Calculations with SCAN in VASP 6.6.1 give the lattice parameter a and density shown here. The set holds 12 crystals of space group P4/mmm that contain tantalum. One column is different. The mean atomic mass comes from the formula, not from the calculations.

| crystal | a (Å) | mean atomic mass (u) | density (g/cm³) |
|---|---|---|---|
| TiTaCo6 | 3.5588 | 73 | 10.75 |
| TaAl2Cu | 3.9262 | 75 | 8.58 |
| TaNbCN | 3.1364 | 75 | 11.36 |
| HfTaRu4Si4 | 4.0254 | 88 | 9.83 |
| Hf3TaN4 | 3.1564 | 97 | 14.40 |
| TaCo2Ru | 3.6890 | 100 | 13.27 |
| TaAl | 2.7953 | 104 | 10.59 |
| TiTaRu2 | 3.0770 | 108 | 12.12 |
| ScTa | 2.8502 | 113 | 9.54 |
| TiTa | 2.7521 | 114 | 10.92 |
| TaNb | 2.7370 | 137 | 12.48 |
| HfTa | 2.8914 | 180 | 15.35 |

Compare the two ends. HfTaRu4Si4 shows the largest lattice parameter a, 4.0254 Å. TaNb shows the smallest lattice parameter a, 2.7370 Å. Mean atomic mass and lattice parameter a tend to move in opposite directions. Where the mean atomic mass is higher, the lattice parameter a is mostly smaller. One exception is HfTaRu4Si4 compared with TiTaCo6. The mean atomic mass of HfTaRu4Si4 is higher (88 u against 73 u). Its lattice parameter a, 4.0254 Å, is still larger than the 3.5588 Å of TiTaCo6.